## Computed values: lattice parameter b, mean nearest-neighbour distance, density and formation energy of crystals of space group Pm

Below you will find 8 crystals of space group Pm. Their lattice parameter b, mean nearest-neighbour distance, density and formation energy were calculated with LDA, and SIESTA 5.4.2 was the program used.

```
crystal     b (Å)  mean nearest-neighbour distance (Å)  density (g/cm³)  formation energy (eV/atom)
NiPd2PtGe4  3.560                               2.4290             10.4                       −0.42
CoPtSi2     3.359                               2.2912             10.0                       −0.73
Hf3VAlSi3   3.690                               2.5155              9.1                       −0.66
CoPd2PtSi4  3.399                               2.3371              8.9                       −0.68
Hf2TiNiSi4  3.723                               2.4226              8.0                       −0.63
ReMo3Se3S5  3.173                               2.4163              6.8                       −0.83
Ge3SnSe3S   3.891                               2.5611              5.6                       −0.34
Si7Ge3PbC5  3.050                               2.0362              5.0                        0.26
```

Among these crystals, Ge3SnSe3S has the largest lattice parameter b (3.891 Å). The smallest value, 3.050 Å, is found for Si7Ge3PbC5. One trend stands out: when the lattice parameter b is larger, the mean nearest-neighbour distance is in most cases larger too. Exceptions do occur, such as CoPtSi2 compared with ReMo3Se3S5. With 3.359 Å against 3.173 Å, CoPtSi2 has the larger lattice parameter b, but its mean nearest-neighbour distance (2.2912 Å) is smaller than that of ReMo3Se3S5 (2.4163 Å).